Density, lattice parameter a and Debye temperature for crystals of space group P-4 that contain sulfur

For each of 6 crystals of space group P-4 that contain sulfur, the file records the density, lattice parameter a and Debye temperature as calculated with PET-MAD-S 1.6 using UPET.

| crystal | density (g/cm³) | a (Å) | elastic Debye temperature (K) |
|---|---|---|---|
| AlCuSeS | 4.201 | 5.4468 | 335 |
| GaCuSeS | 5.023 | 5.4666 | 305 |
| InCuSeS | 5.264 | 5.6531 | 242 |
| NaLi3Ga4S8 | 2.871 | 5.7422 | 312 |
| TlCuSeS | 6.603 | 5.7463 | 206 |
| Ta3VS10 | 4.718 | 8.0089 | 249 |

The highest Debye temperature in the table belongs to AlCuSeS (335 K), and the lowest to TlCuSeS (206 K). On the whole, Debye temperature and density move in opposite directions: where the Debye temperature is higher, the density tends to be lower. AlCuSeS and NaLi3Ga4S8 go against this tendency. The Debye temperature of AlCuSeS is higher (335 K compared with 312 K), but its density, at 4.201 g/cm³, is higher than the 2.871 g/cm³ of NaLi3Ga4S8. The series AlCuSeS 335 K, GaCuSeS 305 K, InCuSeS 242 K, TlCuSeS 206 K replaces one element by the next member of its group each time, and the Debye temperature decreases throughout.